# Comparing densities of states near the Fermi level across crystals of four elements

Below, the table shows the densities of states near the Fermi level of 16 crystals of four elements, as we calculate them with PBEsol in VASP. For the geometry, we rely on a prior relaxation with PBE. Unlike the other columns, the mean atomic mass is not a calculated result but follows from the formula.

\begin{tabular}{lrrr}
\hline
crystal & structure & DOS within 0.2 eV of the Fermi level (states/eV per atom) & mean atomic mass (u) \\
\hline
Na4Ca2CS2 & P4/mmm & 0.974 & 27.6 \\
Sr2ZrFeO6 & Fm-3m & 0.360 & 41.8 \\
NaNbCrS4 & P2/m & 0.262 & 42.3 \\
SrFeS2N & P4/mmm & 0.795 & 44.3 \\
ZrTiNbN3 & Imm2 & 0.401 & 45.7 \\
Sr2MgIrO6 & Fm-3m & 0.577 & 48.8 \\
TiTaNbSi6 & P2 & 0.250 & 54.5 \\
CoNiSiGe & Pmm2 & 0.535 & 54.6 \\
SnGeSiC & P3m1 & 0.077 & 57.9 \\
MnFeCo3Ni3 & P4mm & 1.103 & 58.0 \\
SrFeSe2N & P4/mmm & 0.963 & 63.1 \\
NiPdSiGe & Pmc2\_1 & 0.267 & 66.5 \\
HfNiSi2Ge2 & F222 & 0.569 & 73.1 \\
Ni3PtSiGe3 & Pm & 0.314 & 77.1 \\
Nb4BPTe2 & P-3m1 & 0.575 & 83.6 \\
CdSn4Te4Se & I4mm & 0.122 & 117.7 \\
\hline
\end{tabular}

The highest density of states near the Fermi level we find is that of MnFeCo3Ni3, 1.103 states/eV per atom, and the lowest density of states near the Fermi level is that of SnGeSiC, 0.077 states/eV per atom. For this set of crystals, knowing the density of states near the Fermi level tells us little about the mean atomic mass. The 4 crystals that contain iron have a mean density of states near the Fermi level of 0.805 states/eV per atom, while the others average 0.410 states/eV per atom.